Calculated data: lattice parameter a and density of states near the Fermi level of 6 crystals with the cubic Laves structure. Method: PBE. Program: SIESTA 5.4.2.

| crystal | a (Å) | DOS within 0.2 eV of the Fermi level (states/eV per atom) |
|---|---|---|
| HfNi2 | 6.909 | 0.64 |
| LaNi2 | 7.348 | 0.59 |
| YIr2 | 7.576 | 0.61 |
| HfW2 | 7.621 | 0.41 |
| MgAl2 | 7.691 | 0.35 |
| LaMg2 | 8.770 | 0.94 |

Density of states near the Fermi level says little about lattice parameter a in this set. No clear pattern shows. The highest density of states near the Fermi level is that of LaMg2, at 0.94 states/eV per atom. The lowest density of states near the Fermi level is that of MgAl2, at 0.35 states/eV per atom.